The table lists the density of states near the Fermi level, maximum atomic spin moment and degree of spin polarisation near the Fermi level of 9 crystals that contain iron, as calculated with PBE in SIESTA. Relaxation of the crystal structures had been carried out with PBEsol in advance. Mean atomic masses are taken from the chemical formula and are not results of the calculations.

| crystal | DOS within 0.2 eV of the Fermi level (states/eV per atom) | max. spin moment of an atom (μB) | mean atomic mass (u) | degree of spin polarisation (%) |
|---|---|---|---|---|
| ScFeGe (P-62m) | 0.98 | 2.0 | 58 | 48 |
| VFeC (P3m1) | 0.94 | 1.1 | 40 | 18 |
| MnGaFe (P6_3/mmc) | 1.08 | 2.7 | 60 | 49 |
| CrFeRh4Ge2 (R-3m) | 0.87 | 3.1 | 83 | 18 |
| MnFe2Ni3 (P2/m) | 0.89 | 2.5 | 57 | 9 |
| Fe2Ni (CdI2 type) | 1.14 | 2.5 | 57 | 63 |
| Fe2Ni3 (R-3m) | 1.10 | 2.5 | 58 | 63 |
| CrAl2FeGe2 (P-4m2) | 0.41 | 1.8 | 51 | 36 |
| FeBO3 (R-3c) | 0.35 | 4.1 | 23 | 14 |

The degree of spin polarisation near the Fermi level mostly increases along with the density of states near the Fermi level. This does not hold for MnFe2Ni3 and CrAl2FeGe2. The density of states near the Fermi level of MnFe2Ni3 is higher, 0.89 states/eV per atom against 0.41 states/eV per atom, while its degree of spin polarisation near the Fermi level is lower, 9 % against 36 %.